Crystals that contain silver: entropy at 298 K, Grüneisen parameter and longitudinal speed of sound

The table below lists the entropy at 298 K, Grüneisen parameter and longitudinal speed of sound of 15 crystals that contain silver, all calculated with PET-OMAD-S in UPET 0.3.1.

```
crystal              entropy at 298 K (J/(K·mol of atoms))  Grüneisen parameter at 300 K  longitudinal speed of sound (km/s)
Al2CuAg (P2/m)                                          32                          2.77                               5.341
Al3Ag (P4/mmm)                                          31                          2.26                               5.304
Li2AlAg (F-43m)                                         27                          1.45                               4.644
SrAgP (P6_3/mmc)                                        38                          1.79                               4.489
Mg2NiAgSb2 (P-4m2)                                      35                          1.78                               4.348
YSc3Ag4 (Im-3m)                                         42                          1.94                               4.223
AlAg3 (Cu3Au type)                                      40                          2.98                               4.015
NaAgCl2 (P4/mmm)                                        42                          2.08                               3.866
CaAgTeF (P4/nmm)                                        39                          2.12                               3.812
Mg2AgAu (P4/mmm)                                        39                          2.19                               3.727
Mg4Ag3AuSb4 (P-43m)                                     41                          1.99                               3.551
Li3AgBr4 (Pm-3m)                                        42                          1.77                               3.543
Cu3AgI4 (P-43m)                                         47                          1.01                               3.132
SrAg (P4/mmm)                                           51                          1.63                               3.050
LaAgPb2 (P4/nmm)                                        54                          2.14                               2.752
```

In most rows, the longitudinal speed of sound is lower when the entropy at 298 K is higher. This is a tendency rather than a strict rule. Compare YSc3Ag4 and Mg2AgAu. YSc3Ag4 has the higher entropy at 298 K, 42 J/(K·mol of atoms) against 39 J/(K·mol of atoms). But its longitudinal speed of sound, 4.223 km/s, is higher than the 3.727 km/s of Mg2AgAu. Here is one more exception to the tendency. Compare Al2CuAg (entropy at 298 K: 32 J/(K·mol of atoms), longitudinal speed of sound: 5.341 km/s) with Li2AlAg (entropy at 298 K: 27 J/(K·mol of atoms), longitudinal speed of sound: 4.644 km/s). Of the two, Al2CuAg has the higher entropy at 298 K, but its longitudinal speed of sound is higher. The mean longitudinal speed of sound is 4.826 km/s for the 4 crystals that contain aluminium and 3.681 km/s for those that do not.